### On the maximum atomic spin moments of crystals of space group I4_1/amd

We calculated the maximum atomic spin moments of 10 crystals of space group I4_1/amd with r2SCAN, running VASP 6.6.1, and the values are set out in the table below. All structures used here had first been relaxed with PBE+U. Unlike the other columns, the mean atomic mass was not calculated but taken from the chemical formula.

| crystal | mean atomic mass (u) | max. spin moment of an atom (μB) |
|---|---|---|
| Mn2Re2O7 | 54.0 | 4.55 |
| LuVO4 | 48.3 | 0.00 |
| Ni2SbO5 | 39.9 | 1.43 |
| Co2Tc2O7 | 38.5 | 2.69 |
| GaCo2O4 | 35.9 | 2.90 |
| Ni2AsO5 | 34.0 | 1.40 |
| V2CoO4 | 32.1 | 2.61 |
| TiFe2O4 | 31.9 | 3.61 |
| MnCr2O4 | 31.8 | 4.45 |
| Ni2PO5 | 28.5 | 1.39 |

Of all the crystals listed, Mn2Re2O7 had the largest maximum atomic spin moment and LuVO4 the smallest. Across these crystals, the maximum atomic spin moment did not follow the mean atomic mass in any recognisable way. The series Ni2PO5 1.39 μB, Ni2AsO5 1.40 μB, Ni2SbO5 1.43 μB showed a steady rise of the maximum atomic spin moment as one element was replaced by the next one down its group. For V2CoO4 and MnCr2O4, the mean atomic mass was almost the same (32.1 u and 31.8 u), while the maximum atomic spin moment was not (2.61 μB and 4.45 μB).